This entry collects maximum atomic spin moment, surface energy and density of states near the Fermi level of 11 films that contain cobalt, each obtained with PBEsol in VASP 6.6.1.

\begin{tabular}{lrrrrr}
\hline
crystal & crystal structure & film & max. spin moment of an atom (μB) & surface energy (J/m²) & DOS within 0.2 eV of the Fermi level (states/eV per atom) \\
\hline
ThCo2Sn2(100) & P4/nmm & 4.4 Å & 0.1 & 1.1 & 0.94 \\
Al2CoAg(110) & P4/mmm & 6.1 Å & 0.4 & 1.7 & 0.72 \\
Al3CoNi(010) & Imm2 & 5.5 Å & 1.0 & 2.0 & 0.83 \\
AlCo(11-20) & R-3m & 6.7 Å & 1.0 & 2.1 & 1.02 \\
CoCu3Ag(010) & Imm2 & 3.6 Å & 1.8 & 1.7 & 0.99 \\
Co6Cu(11-20) & R-3m & 3.7 Å & 1.9 & 2.7 & 1.29 \\
CoCu(11-20) & WC type & 3.7 Å & 1.9 & 2.3 & 1.08 \\
FeCo4(100) & C2/m & 7.1 Å & 2.6 & 2.9 & 1.00 \\
Fe4Co(001) & I4/mmm & 7.0 Å & 2.9 & 3.0 & 1.18 \\
FeCoNi(11-20) & P3m1 & 3.7 Å & 2.9 & 2.7 & 1.34 \\
Fe3CoNiPd(010) & Cm & 3.6 Å & 3.0 & 2.5 & 1.21 \\
\hline
\end{tabular}

- As a rule, though not strictly, surface energies and maximum atomic spin moments rise together in this table.
- FeCo4(100) and Fe3CoNiPd(010) go against this tendency: FeCo4(100) has the higher surface energy (2.9 J/m² against 2.5 J/m²), yet its maximum atomic spin moment is smaller (2.6 μB against 3.0 μB).
- Averaged over the 4 crystals that contain iron, the maximum atomic spin moment is 2.9 μB, compared with 1.2 μB for the rest.